## Calculated formation energy, volume per atom and density of states near the Fermi level across crystals of three elements

For 14 crystals of three elements, the table gives the formation energy, volume per atom and density of states near the Fermi level that VASP yields at the PBEsol level.

| crystal | structure | formation energy (eV/atom) | volume per atom (Å³) | DOS within 0.2 eV of the Fermi level (states/eV per atom) |
|---|---|---|---|---|
| Hf2Si3N5 | I4/mmm | -0.76 | 10.153 | 0.2 |
| NiBiO3 | cubic perovskite | -0.97 | 10.695 | 0.4 |
| VSbO4 | Cmmm | -1.88 | 11.065 | 0.5 |
| LaAgO3 | cubic perovskite | -1.63 | 13.111 | 0.2 |
| InCu4Au | F-43m | -0.03 | 13.830 | 0.4 |
| AlMoGe | P3_212 | -0.32 | 14.784 | 0.6 |
| Ti2ZnPd | P4/mmm | -0.35 | 15.103 | 1.0 |
| Nb6InSi | Pm-3 | -0.20 | 17.188 | 1.3 |
| In2NiAg | P3m1 | 0.17 | 18.603 | 0.5 |
| Lu2Pd2Si | P4/mbm | -0.77 | 18.949 | 0.5 |
| TiSnS4 | Cmmm | -0.73 | 21.007 | 0.1 |
| Ca2LiGe | F-43m | -0.19 | 23.193 | 0.6 |
| SiPbAs2 | I-42d | 0.05 | 24.221 | 0.0 |
| La2Y2O | P4/mmm | -1.16 | 24.621 | 1.2 |

In this table, the volume per atom and the density of states near the Fermi level show no clear relation. Of all entries, Nb6InSi has the highest density of states near the Fermi level, at 1.3 states/eV per atom, and SiPbAs2 has the lowest, at 0.0 states/eV per atom. SiPbAs2 and La2Y2O have nearly the same volume per atom (24.221 Å³ and 24.621 Å³) but clearly different values of the density of states near the Fermi level (0.0 states/eV per atom and 1.2 states/eV per atom).